# Table of maximum atomic spin moment and substitution energy: point defects in crystals that contain selenium

The table lists maximum atomic spin moment and substitution energy for 7 point defects in crystals that contain selenium, calculated with PBEsol in SIESTA 5.4.2.

| crystal | crystal structure | defect | max. spin moment of an atom (μB) | substitution energy (eV) |
|---|---|---|---|---|
| Na3CaYSe4 | P-43m | Pb-doped, cell of 36 atoms | 0.16 | 4.3 |
| Mg4Te3Se | P-4m2 | As-doped, cell of 32 atoms | 0.55 | 2.7 |
| CdCu2SnSe4 | I-42m | V-doped, cell of 32 atoms | 1.35 | 0.0 |
| Ga4Se3S | – | Cd-doped, sheet, cell of 32 atoms | 0.18 | 1.4 |
| Sr3CaSe4 | Pm-3m | Ag-doped, cell of 32 atoms | 0.18 | 5.6 |
| K3SbSe4 | R3c | P-doped, cell of 32 atoms | 0.65 | 2.4 |
| Mg3Se2S | Imm2 | Cu-doped, cell of 30 atoms | 0.32 | 3.4 |

- The substitution energy is mostly lower where the maximum atomic spin moment is larger.
- Compare As-doped Mg4Te3Se with Cd-doped Ga4Se3S. With 0.55 μB, As-doped Mg4Te3Se has the larger maximum atomic spin moment (against 0.18 μB), yet its substitution energy of 2.7 eV is higher than the 1.4 eV of Cd-doped Ga4Se3S.
- Substitution energy ranges from 0.0 eV for V-doped CdCu2SnSe4 to 5.6 eV for Ag-doped Sr3CaSe4.

The defects are neutral. Their energies are for atoms exchanged with the pure elements.